Calculated maximum atomic spin moment, density of states near the Fermi level and change in volume per atom of point defects in crystals that contain nickel

I've put the maximum atomic spin moment, density of states near the Fermi level and change in volume per atom of 11 point defects in crystals that contain nickel into the table below. The figures come from PBEsol calculations run in the unnamed plane-wave code.

```
crystal	crystal structure	defect	max. spin moment of an atom (μB)	DOS within 0.4 eV of the Fermi level (states/eV per atom)	change in volume (%)
Fe3Ni4	R-3m	16.7% Ga	2.45	1.054	1.7
FeNi3	Cu3Au type	11.1% Mo	2.94	0.910	1.2
HfCoNiSi2	C2/m	Zn-doped, cell of 30 atoms	0.13	0.563	1.1
NiPd	C2/m	12.5% Ag	0.83	1.400	3.1
MnNi3	Cu3Au type	Pd-doped, cell of 32 atoms	3.11	1.143	1.5
AlNi3	Cu3Au type	Fe-doped, cell of 32 atoms	2.63	0.903	0.4
FeNi2Ge	P4/mmm	25% Bi	2.07	0.938	5.6
MnFeNi6	Fm-3m	Co-doped, cell of 32 atoms	3.06	0.877	-0.1
CdNi2O4	I4_1/a	Al-doped, cell of 28 atoms	0.87	0.430	-3.5
NaNiO2	C2/m	12.5% N	0.70	0.359	-1.1
Ni9Sn2Sb	P4/mmm	Fe-doped, cell of 48 atoms	2.03	0.661	0.2
```

Broadly, the larger the change in volume per atom, the higher the density of states near the Fermi level, though the rule is not strict. The trend breaks down for Zn-doped HfCoNiSi2 and Co-doped MnFeNi6. Although Zn-doped HfCoNiSi2 has the larger change in volume per atom of the two (1.1 % and −0.1 %), its density of states near the Fermi level is lower than that of Co-doped MnFeNi6 (0.563 states/eV per atom and 0.877 states/eV per atom). There's a further case with FeNi2Ge with 25% Bi and Pd-doped MnNi3. Of the two, FeNi2Ge with 25% Bi has the larger change in volume per atom, 5.6 % compared with 1.5 %, but its density of states near the Fermi level of 0.938 states/eV per atom is lower than the 1.143 states/eV per atom of Pd-doped MnNi3. The density of states near the Fermi level ranges from 0.359 states/eV per atom for NaNiO2 with 12.5% N up to 1.400 states/eV per atom for NiPd with 12.5% Ag.